The values in the table are computed ones: the ionisation energy and electron affinity of 8 films that contain aluminium, from r2SCAN runs in VASP.

```
crystal,crystal structure,film,ionisation energy (eV),electron affinity (eV)
Al3InN4(010),Cm,4.8 Å,5.359,3.89
GaAlAs2(11-20),R3m,8.0 Å,5.444,4.04
Al2GaSb2As(100),Imm2,6.4 Å,5.231,4.81
Al2PN(11-20),R3m,5.2 Å,5.389,4.16
Li3Al2GaO6(010),C2/m,8.5 Å,6.314,2.18
AlInP2(110),I-42d,6.0 Å,5.682,4.65
Al5SbAs2P2(010),Imm2,6.0 Å,5.039,5.02
Ga3AlN4(010),Cm,4.7 Å,5.698,3.90
```

The highest ionisation energy belongs to Li3Al2GaO6(010) (6.314 eV), the lowest ionisation energy to Al5SbAs2P2(010) (5.039 eV). There is a tendency in the table: a higher ionisation energy mostly comes with a smaller electron affinity. An example that breaks the trend is AlInP2(110), which has a higher ionisation energy than Al3InN4(010) (5.682 eV and 5.359 eV) but an electron affinity that is larger (4.65 eV and 3.89 eV).